## Table of ionisation energy, minimum direct gap and surface energy for films that contain silver

The table below gives the ionisation energy, minimum direct gap and surface energy of 13 films that contain silver, all calculated with PBEsol in Quantum ESPRESSO 7.5.

```json
[
  {"crystal": "La2CuAgSi2(11-20)", "crystal structure": "P-6m2", "film": "4.2 Å", "ionisation energy (eV)": 3.5, "minimum direct gap (eV)": 0.231, "surface energy (J/m²)": 1.251},
  {"crystal": "LiAgTe(110)", "crystal structure": "half-Heusler", "film": "11.5 Å", "ionisation energy (eV)": 4.3, "minimum direct gap (eV)": 1.085, "surface energy (J/m²)": 0.309},
  {"crystal": "RbHfAgTe3(010)", "crystal structure": "P2_1/m", "film": "8.3 Å", "ionisation energy (eV)": 4.6, "minimum direct gap (eV)": 1.255, "surface energy (J/m²)": 0.341},
  {"crystal": "LiAg2Br3(010)", "crystal structure": "Cmmm", "film": "8.4 Å", "ionisation energy (eV)": 5.0, "minimum direct gap (eV)": 2.680, "surface energy (J/m²)": 0.173},
  {"crystal": "InAgO2(11-20)", "crystal structure": "R-3m", "film": "9.9 Å", "ionisation energy (eV)": 5.1, "minimum direct gap (eV)": 0.441, "surface energy (J/m²)": 0.933},
  {"crystal": "GaAgO2(11-20)", "crystal structure": "R-3m", "film": "4.5 Å", "ionisation energy (eV)": 5.3, "minimum direct gap (eV)": 0.912, "surface energy (J/m²)": 1.110},
  {"crystal": "CuAgO(100)", "crystal structure": "P4_322", "film": "4.4 Å", "ionisation energy (eV)": 5.3, "minimum direct gap (eV)": 0.243, "surface energy (J/m²)": 0.680},
  {"crystal": "AgCl(001)", "crystal structure": "rock salt", "film": "8.2 Å", "ionisation energy (eV)": 5.4, "minimum direct gap (eV)": 2.504, "surface energy (J/m²)": 0.208},
  {"crystal": "TaAgO3(11-20)", "crystal structure": "R-3c", "film": "10.9 Å", "ionisation energy (eV)": 5.7, "minimum direct gap (eV)": 1.982, "surface energy (J/m²)": 0.912},
  {"crystal": "AgHF2(11-20)", "crystal structure": "R-3m", "film": "9.3 Å", "ionisation energy (eV)": 5.8, "minimum direct gap (eV)": 1.731, "surface energy (J/m²)": 0.198},
  {"crystal": "AgGaS2(110)", "crystal structure": "I-42d", "film": "16.0 Å", "ionisation energy (eV)": 5.9, "minimum direct gap (eV)": 1.424, "surface energy (J/m²)": 0.431},
  {"crystal": "InAgS2(110)", "crystal structure": "I-42d", "film": "4.1 Å", "ionisation energy (eV)": 6.1, "minimum direct gap (eV)": 2.124, "surface energy (J/m²)": 0.360},
  {"crystal": "Li2Ag2BrCl3(11-20)", "crystal structure": "R3m", "film": "9.5 Å", "ionisation energy (eV)": 6.2, "minimum direct gap (eV)": 2.303, "surface energy (J/m²)": 0.241}
]
```

A higher surface energy generally goes with a smaller minimum direct gap in this table, with some exceptions. One exception is TaAgO3(11-20): its surface energy of 0.912 J/m² is higher than the 0.309 J/m² of LiAgTe(110), but its minimum direct gap, 1.982 eV, is larger than that of LiAgTe(110), 1.085 eV. Another exception concerns GaAgO2(11-20) and CuAgO(100). Of the two, GaAgO2(11-20) has the higher surface energy, 1.110 J/m² as opposed to 0.680 J/m², whereas its minimum direct gap is larger: 0.912 eV for GaAgO2(11-20) and 0.243 eV for CuAgO(100). Splitting the table gives a mean minimum direct gap of 0.894 eV for the 4 crystals that contain oxygen and of 1.704 eV for all others.